# Computed values of mean nearest-neighbour distance and band gap for crystals that contain sulfur

For 12 crystals that contain sulfur, the mean nearest-neighbour distance and band gap were calculated with PBE, using VASP, and the results are collected in the following table.

\begin{tabular}{lrrr}
\hline
crystal & structure & mean nearest-neighbour distance (Å) & band gap (eV) \\
\hline
Ni2W2CS & Pmn2\_1 & 2.03 & 0.000 \\
CuPb2S3 & P-6 & 2.42 & 0.000 \\
Mg3Cd3TeS5 & P31m & 2.53 & 1.649 \\
Cd3SeS2 & P-3m1 & 2.78 & 0.000 \\
Mg3Sn2S2 & R-3m & 2.66 & 0.000 \\
CdSbS2Cl & Pnma & 2.58 & 1.631 \\
MgPbS2 & P4/mmm & 2.85 & 0.000 \\
Ta2S5 & Pmm2 & 2.35 & 0.000 \\
Be4TeS7 & F-43m & 2.13 & 0.000 \\
Cd4Hg4Te3Se4S & Imm2 & 2.70 & 0.000 \\
GaFe4S8 & F-43m & 2.25 & 0.000 \\
Ge2Te2SeS & C2/m & 2.64 & 0.000 \\
\hline
\end{tabular}

If the crystals are sorted by band gap, the values of mean nearest-neighbour distance show no recognisable trend. Of the crystals listed, MgPbS2 has the largest mean nearest-neighbour distance (2.85 Å), while Ni2W2CS has the smallest mean nearest-neighbour distance (2.03 Å). It is known that PBE usually gives band gaps smaller than those measured. It should be kept in mind that such calculations cannot establish whether every crystal listed can be made. Some are known only on paper.